# Calculated change in volume per atom, distance to the site's neighbours and substitution energy of point defects in crystals that contain silicon

The table below lists the change in volume per atom, distance to the site's neighbours and substitution energy of 17 point defects in crystals that contain silicon. I calculated all values with PBE in VASP 6.6.1.

```
crystal     crystal structure                      defect  change in volume (%)  mean distance to neighbours (Å)  substitution energy (eV)
SnSiO4                 C222_1  Ge-doped, cell of 24 atoms                -2.720                             1.76                     -0.86
Si2Ge3SnN8                 Pm  Al-doped, cell of 28 atoms                 0.500                             1.84                     -1.37
Si3SnC4                 P-43m   B-doped, cell of 32 atoms                 1.230                             2.04                      1.40
Si3Ge3N8                   R3  In-doped, cell of 28 atoms                 3.473                             2.08                      2.50
Zn3Si2GeN6               P31m  In-doped, cell of 36 atoms                 2.610                             2.16                      2.38
SiGe2Sn                   R3m   B-doped, cell of 28 atoms                -3.589                             2.19                      1.07
Si                    diamond   O-doped, cell of 54 atoms                -1.397                             2.24                     -0.20
Si7Ge                     R3m  Ga-doped, cell of 32 atoms                 0.538                             2.40                      0.62
CoSi2                fluorite  Cu-doped, cell of 24 atoms                 1.264                             2.40                      1.45
CoNiSi4                P4/mmm  Ru-doped, cell of 24 atoms                 2.627                             2.41                      0.74
Be2SiGeAs4                I-4  Al-doped, cell of 40 atoms                 0.394                             2.46                     -0.07
ZrHfCu2Si4               P4mm  Ga-doped, cell of 32 atoms                 0.578                             2.50                      0.60
Co3NiSi4                   R3  Mn-doped, cell of 32 atoms                 0.011                             2.54                     -0.18
Si2GeSn                  P3m1  Pb-doped, cell of 36 atoms                 0.588                             2.66                      0.77
W3Si5Ge                  Fmm2  Bi-doped, cell of 27 atoms                 4.049                             2.77                      4.23
PdSi                    P2_13  Ga-doped, cell of 32 atoms                 0.034                             2.83                     -0.65
Pd4Si3Ge                   R3  As-doped, cell of 32 atoms                 0.303                             2.87                      0.34
```

No crystal in the table has a substitution energy above that of Bi-doped W3Si5Ge (4.23 eV) or below that of Al-doped Si2Ge3SnN8 (-1.37 eV). Crystals with a larger change in volume per atom mostly have a higher substitution energy as well. Not every pair fits. The substitution energy of Al-doped Si2Ge3SnN8 is lower than that of B-doped SiGe2Sn (-1.37 eV against 1.07 eV), although the change in volume per atom of Al-doped Si2Ge3SnN8 is larger (0.500 % against -3.589 %). Each defect is neutral, and its energy counts atoms as exchanged with the pure elements.